**Density and formation energy for crystals that contain lanthanum**

This page gathers density and formation energy for 12 crystals that contain lanthanum. None of these numbers are measured. They come from PBEsol calculations run in VASP 6.6.1. The mean atomic mass does not come out of the calculations but follows from the chemical formula.

| crystal | structure | mean atomic mass (u) | density (g/cm³) | formation energy (eV/atom) |
|---|---|---|---|---|
| La6MgInC2 | P4/mmm | 99.7 | 5.9 | −0.179 |
| LaPt3 | Cu3Au type | 181.0 | 16.6 | −0.812 |
| LaSb2 | Cmce | 127.5 | 7.2 | −0.896 |
| LaYSb2 | P4/mmm | 117.8 | 6.3 | −1.195 |
| Cs2KLa3S6 | C2/m | 76.2 | 4.1 | −1.900 |
| LiLaSO | P4/nmm | 48.5 | 4.7 | −2.542 |
| La2ZrPbO6 | I-42m | 67.2 | 6.9 | −2.590 |
| La2ScBiO6 | R3 | 62.8 | 6.9 | −2.958 |
| La2LuAlO6 | C2/m | 57.6 | 7.6 | −3.462 |
| La5YO9 | P3m1 | 61.8 | 6.6 | −3.527 |
| La5YO9 | R3 | 61.8 | 6.6 | −3.531 |
| La3YO6 | P3m1 | 60.2 | 6.5 | −3.533 |

The highest density in the table belongs to LaPt3 (16.6 g/cm³). The lowest density belongs to Cs2KLa3S6 (4.1 g/cm³). We do not see any clear link between mean atomic mass and density for these crystals.